Results for crystals of space group R3m that contain tellurium: lattice parameter a, density and formation energy

The values below are lattice parameter a, density and formation energy of 7 crystals of space group R3m that contain tellurium, computed with PBE+D3(BJ) as implemented in ABINIT. The mean atomic mass requires no calculation beyond the formula itself.

\begin{tabular}{lrrrr}
\hline
crystal & a (Å) & density (g/cm³) & mean atomic mass (u) & formation energy (eV/atom) \\
\hline
SbAsTe2Se & 4.073 & 6.4 & 106.2 & -0.122 \\
InTe & 4.332 & 5.7 & 121.2 & -0.265 \\
BiSbTe2Se & 4.247 & 7.2 & 133.0 & -0.246 \\
SbAsTe2S & 4.022 & 6.1 & 96.8 & -0.147 \\
InSbTeSe2 & 4.115 & 6.3 & 104.4 & -0.294 \\
BiSbTeSe2 & 4.168 & 7.1 & 123.3 & -0.252 \\
Ga4TeSe2S & 3.815 & 5.0 & 74.6 & -0.505 \\
\hline
\end{tabular}

Of all entries, InTe has the largest lattice parameter a, 4.332 Å, and Ga4TeSe2S the smallest, 3.815 Å. In this table, lattice parameter a and mean atomic mass tend to rise together. The tendency does not hold for InTe and BiSbTe2Se. With 4.332 Å against 4.247 Å, InTe leads in lattice parameter a, while its mean atomic mass of 121.2 u is lower than the 133.0 u of BiSbTe2Se.